### Crystals of space group R3m: maximum zone-centre phonon frequency without LO shift, elastic constant C13, elastic constant C11 and shear modulus

Calculated maximum zone-centre phonon frequency without LO shift, elastic constant C13, elastic constant C11 and shear modulus for 15 crystals of space group R3m. Method: PET-OMat-S. Code: UPET.

| crystal | max. phonon at Γ, no LO shift (cm⁻¹) | C13 (GPa) | C11 (GPa) | shear modulus (GPa) |
|---|---|---|---|---|
| Ta3VWC5 | 656.1 | 222 | 536 | 175.97 |
| HfTi3C3N | 690.6 | 139 | 469 | 168.70 |
| B5Sb3As2 | 669.2 | 37 | 229 | 88.76 |
| Li2VCo3O8 | 753.3 | 72 | 242 | 67.89 |
| Si11GeC2 | 727.6 | 52 | 159 | 57.83 |
| Sc3HfCu8 | 282.3 | 77 | 167 | 41.59 |
| Al2Ga3Sb2P3 | 404.6 | 33 | 106 | 33.75 |
| Al5Sb3AsP | 411.8 | 28 | 102 | 31.55 |
| Al2SbP | 404.9 | 33 | 105 | 31.36 |
| Al2In5Sb2P5 | 421.3 | 30 | 94 | 27.86 |
| Al3In2Sb4P | 403.8 | 26 | 79 | 22.89 |
| AlCdSbS | 395.2 | 27 | 81 | 22.10 |
| GaIn4Sb5 | 191.5 | 22 | 66 | 17.65 |
| In4AuSb5 | 163.6 | 30 | 60 | 9.26 |
| LiYTe2 | 260.9 | 13 | 32 | 4.15 |

Sorting by shear modulus roughly sorts by maximum zone-centre phonon frequency without LO shift too. A higher shear modulus mostly goes with a higher maximum zone-centre phonon frequency without LO shift. Compare Sc3HfCu8 and Al2In5Sb2P5. Sc3HfCu8 has the higher shear modulus, 41.59 GPa against 27.86 GPa. But its maximum zone-centre phonon frequency without LO shift is lower, 282.3 cm⁻¹ against 421.3 cm⁻¹. Ta3VWC5 also goes against the trend when compared with Li2VCo3O8. Its shear modulus is higher (175.97 GPa vs. 67.89 GPa). Yet its maximum zone-centre phonon frequency without LO shift is lower (656.1 cm⁻¹ vs. 753.3 cm⁻¹). Li2VCo3O8 has the highest maximum zone-centre phonon frequency without LO shift in the table, 753.3 cm⁻¹. In4AuSb5 has the lowest, 163.6 cm⁻¹.